**Product of resistivity and mean free path, volume per atom and basal-plane Drude plasma energy across crystals of space group P6/mmm**

Below you'll find 15 crystals of space group P6/mmm with their product of resistivity and mean free path, volume per atom and basal-plane Drude plasma energy. These are calculated values. The method was r2SCAN, run in the unnamed code.

```
crystal   resistivity × mean free path (×10⁻¹⁶ Ω m²)  volume per atom (Å³)  basal-plane Drude plasma energy (eV)
TaC2                                           4.639                 9.137                                  10.1
Cu2W                                          10.486                12.854                                   3.7
NbC2                                           4.468                 9.071                                  10.0
LaRu2                                         12.913                22.759                                   4.9
MgCu2                                          7.345                14.036                                   8.8
LaGa2                                         18.720                23.924                                   4.1
LuB2                                          10.889                11.111                                   5.9
YB2                                           12.240                12.145                                   5.4
CaPd5                                          9.376                17.901                                   4.7
YGa2                                          15.555                20.827                                   5.0
SrGa2Pt3                                      15.774                18.364                                   3.2
SrGe2                                         14.976                25.648                                   6.0
ZrC2                                           7.241                 9.828                                   8.8
Ni3Sn2Sb                                      10.200                17.129                                   4.6
SrPd5                                         10.389                18.552                                   4.2
```

For volume per atom, SrGe2 is at the top with 25.648 Å³. NbC2 is at the bottom with 9.071 Å³. Crystals with a larger product of resistivity and mean free path mostly have a larger volume per atom as well. It is a tendency, not a strict rule. LuB2 is one case that doesn't fit. Its product of resistivity and mean free path of 10.889 ×10⁻¹⁶ Ω m² is larger than the 9.376 ×10⁻¹⁶ Ω m² of CaPd5. Its volume per atom of 11.111 Å³ is smaller than the 17.901 Å³ of CaPd5. For the 3 crystals that contain carbon, I get a mean volume per atom of 9.345 Å³. The remaining ones give 17.938 Å³.